### Table of electron affinity, band gap and ionisation energy for films with (110) faces

The table lists electron affinity, band gap and ionisation energy for 9 films with (110) faces, calculated with HSE06@PBE in GPAW 26.7.0. Geometry relaxation was done separately, with r2SCAN.

| crystal | crystal structure | film | electron affinity (eV) | band gap (eV) | ionisation energy (eV) |
|---|---|---|---|---|---|
| SrS(110) | rock salt | 16.9 Å | 1.7 | 3.167 | 4.830 |
| Li2SiO3(110) | Cmc2_1 | 9.2 Å | 2.0 | 6.156 | 8.155 |
| AlN(110) | zinc blende | 7.8 Å | 2.7 | 3.610 | 6.359 |
| CaC2(110) | I4/mmm | 13.5 Å | 3.1 | 2.758 | 5.814 |
| SiGe(110) | zinc blende | 11.7 Å, H-capped | 3.2 | 1.570 | 4.770 |
| Nb2O5(110) | C2/m | 11.0 Å | 3.6 | 4.278 | 7.842 |
| Cs2SnCl6(110) | Fm-3m | 14.6 Å | 4.1 | 4.034 | 8.160 |
| CdS(110) | zinc blende | 12.4 Å | 4.3 | 2.347 | 6.648 |
| TaRhO4(110) | I4_1md | 7.1 Å | 5.5 | 2.088 | 7.590 |

Li2SiO3(110) has the largest band gap in the table, 6.156 eV, and SiGe(110) the smallest, 1.570 eV. Where the band gap is larger, the ionisation energy is usually higher too.

SrS(110) and TaRhO4(110) go against this: SrS(110) has the larger band gap (3.167 eV against 2.088 eV), yet its ionisation energy is lower, 4.830 eV against 7.590 eV. Averaged over the 3 crystals that contain oxygen, the band gap is 4.174 eV. The remaining entries average 2.914 eV.